This table holds substitution energy and density of states near the Fermi level of 10 platinum-doped crystals. Each value is a PBEsol result from VASP.

| crystal | crystal structure | defect | substitution energy (eV) | DOS within 0.4 eV of the Fermi level (states/eV per atom) |
|---|---|---|---|---|
| Zn2C | rutile | Pt-doped, cell of 24 atoms | 0.36 | 0.2 |
| Sr2TiFeO6 | P4/mmm | Pt-doped, cell of 40 atoms | 8.31 | 0.2 |
| CuAu3 | Cu3Au type | Pt-doped, cell of 32 atoms | 0.37 | 0.3 |
| Pd2Si | I4/mmm | Pt-doped, +1.5% biaxial strain in the (001) plane, cell of 24 atoms | -0.21 | 0.4 |
| MgRh6As4 | P-6m2 | Pt-doped, cell of 33 atoms | 0.41 | 0.5 |
| Ir3Mo | P6_3/mmc | Pt-doped, cell of 24 atoms | 0.33 | 0.7 |
| Fe9Co7 | Pm-3m | Pt-doped, cell of 32 atoms | 0.21 | 0.8 |
| Co3W | P6_3/mmc | Pt-doped, cell of 24 atoms | -0.04 | 0.8 |
| CaIr2 | cubic Laves | Pt-doped, cell of 24 atoms | -0.80 | 0.8 |
| CoNiCu4 | R-3m | Pt-doped, cell of 24 atoms | -0.35 | 1.0 |

As a rule, where the substitution energy is higher, the density of states near the Fermi level is lower. The tendency does not always hold. For Pt-doped MgRh6As4, the substitution energy is higher than for Pt-doped Zn2C (0.41 eV against 0.36 eV), and still its density of states near the Fermi level is higher (0.5 states/eV per atom against 0.2 states/eV per atom). Mean density of states near the Fermi level: 0.9 states/eV per atom for the 3 crystals that contain cobalt, 0.4 states/eV per atom for the others.

The defects are neutral. Their energies refer to atoms exchanged with the pure elements.